Crystals that contain aluminium: calculated minimum direct gaps

Listed here are 12 crystals that contain aluminium together with their minimum direct gaps, as calculated in GPAW 26.7.0 at the WC level. These calculations start from structures that had already been relaxed with HSE06. Mean atomic masses are taken from the chemical formula rather than from the calculations.

| crystal | structure | mean atomic mass (u) | minimum direct gap (eV) |
|---|---|---|---|
| AlCuTe2 | I-42d | 86.4 | 1.09 |
| GaAlAs2 | I-42d | 61.6 | 1.13 |
| AlInP2 | P3m1 | 50.9 | 1.52 |
| AlInP2 | I-42d | 50.9 | 1.60 |
| Al2Ag2TeSe3 | C2 | 79.3 | 1.03 |
| AlGa3Ag4S8 | C2 | 57.8 | 1.15 |
| AlSiP3 | Pnma | 29.6 | 1.27 |
| Al2BAs3 | Imm2 | 48.3 | 0.94 |
| InAlSb2 | P3m1 | 96.3 | 0.35 |
| AlGa3Ag4Te8 | C2 | 105.5 | 0.39 |
| AlAgO2 | P6_3/mmc | 41.7 | 2.58 |
| AlInAs2 | P3m1 | 72.9 | 0.48 |

The largest minimum direct gap here belongs to AlAgO2 (2.58 eV), and the smallest to InAlSb2 (0.35 eV). On the whole, the mean atomic mass tends to be lower where the minimum direct gap is larger. The tendency does not hold for GaAlAs2 and Al2BAs3. Although GaAlAs2 has a larger minimum direct gap (1.13 eV, against 0.94 eV for Al2BAs3), its mean atomic mass of 61.6 u is higher than the 48.3 u of Al2BAs3.